### Computed formation energy, Debye temperature and Young's modulus of selected crystals that contain cadmium

Below are the formation energy, Debye temperature and Young's modulus of 9 crystals that contain cadmium. The values are results of PET-OMAD-S calculations carried out with UPET.

| crystal | formation energy (eV/atom) | elastic Debye temperature (K) | Young's modulus (GPa) |
|---|---|---|---|
| AlGaCdS4 (I-4) | -0.84 | 298.69 | 58.6 |
| ZnCd2TeS2 (P3m1) | -0.50 | 212.67 | 49.2 |
| Cd2Pb3Te5 (C2/m) | -0.33 | 161.85 | 48.9 |
| Cd5SeS4 (Cm) | -0.62 | 203.17 | 43.8 |
| ZnCd3Te2Se2 (Cmm2) | -0.47 | 182.05 | 43.7 |
| MgCd3SeS3 (R3m) | -0.80 | 216.82 | 43.6 |
| Cd2Hg3Se2S3 (R3m) | -0.35 | 162.12 | 38.7 |
| CsCdSb (P4/nmm) | -0.42 | 142.00 | 28.4 |
| Cd2AsCl (R3m) | -0.32 | 143.16 | 22.6 |

The formation energy and the Debye temperature tend to change in opposite directions: crystals with a higher formation energy mostly have a lower Debye temperature. The trend is broken by Cd2Pb3Te5 and CsCdSb. With -0.33 eV/atom, Cd2Pb3Te5 has a higher formation energy than CsCdSb with -0.42 eV/atom, but the Debye temperature of Cd2Pb3Te5 (161.85 K) is higher than that of CsCdSb (142.00 K). Averaged over the 5 crystals that contain sulfur, the Debye temperature is 218.69 K, compared with 157.26 K for the remaining crystals.

These results do not indicate whether every listed crystal can be made. Some of the crystals exist only on paper.